The table lists ionisation energy and minimum direct gap for 8 films with (110) faces, calculated with HSE06+D3(BJ) in VASP. These calculations start from structures that had already been relaxed with r2SCAN.

\begin{tabular}{lrrrr}
\hline
crystal & crystal structure & film & ionisation energy (eV) & minimum direct gap (eV) \\
\hline
InAs(110) & zinc blende & 12.9 Å & 5.231 & 1.201 \\
MgO(110) & zinc blende & 16.3 Å & 6.659 & 4.708 \\
RbKIBr(110) & P4/mmm & 13.8 Å & 6.517 & 5.083 \\
CdO(110) & zinc blende & 10.8 Å & 6.541 & 1.497 \\
Li2ClF(110) & P4/mmm & 11.8 Å & 8.534 & 7.679 \\
CdSnAs2(110) & I-42d & 6.5 Å & 5.371 & 1.133 \\
LiGe2N3(110) & Cmc2\_1 & 14.3 Å & 6.513 & 3.949 \\
CdGeAs2(110) & I-42d & 8.4 Å & 5.384 & 1.440 \\
\hline
\end{tabular}

For the ionisation energy, the two ends of the table are InAs(110) at 5.231 eV and Li2ClF(110) at 8.534 eV. There is a tendency for the minimum direct gap to be larger in crystals whose ionisation energy is higher. Compare MgO(110) with RbKIBr(110). With 6.659 eV, MgO(110) has a higher ionisation energy than RbKIBr(110) (6.517 eV), and still its minimum direct gap of 4.708 eV is smaller than that of RbKIBr(110), which is 5.083 eV.